Here we collect 6 crystals that contain titanium. For each one the table gives the c-axis product of resistivity and mean free path, density of states near the Fermi level, basal-plane Drude plasma energy and density, calculated with PBEsol using VASP.

| crystal | structure | c-axis product of resistivity and mean free path (×10⁻¹⁶ Ω m²) | DOS within 0.2 eV of the Fermi level (states/eV per atom) | basal-plane Drude plasma energy (eV) | density (g/cm³) |
|---|---|---|---|---|---|
| HfTiCN | R3m | 9.24 | 0.3 | 6.10 | 9.76 |
| TiNbCN | R3m | 12.61 | 0.3 | 7.09 | 6.78 |
| Ti2AlW | P4/mmm | 16.21 | 0.6 | 4.54 | 8.07 |
| Ti2RuMo | P4/mmm | 8.19 | 0.7 | 6.95 | 8.28 |
| TiRu3 | I4/mmm | 6.32 | 1.2 | 6.30 | 10.56 |
| TiCuRu2 | R3m | 12.23 | 1.3 | 5.81 | 9.55 |

Among these crystals, TiRu3 has the highest density (10.56 g/cm³) and TiNbCN the lowest (6.78 g/cm³). On the whole, a larger c-axis product of resistivity and mean free path goes with a lower density in this table. Expect some exceptions. Not every pair follows this. For HfTiCN the c-axis product of resistivity and mean free path is 9.24 ×10⁻¹⁶ Ω m² and the density is 9.76 g/cm³. For Ti2RuMo they are 8.19 ×10⁻¹⁶ Ω m² and 8.28 g/cm³. So the larger c-axis product of resistivity and mean free path here comes with the higher density. Taking only the 3 crystals that contain ruthenium, the mean density comes to 9.46 g/cm³. The rest of the table gives 8.20 g/cm³.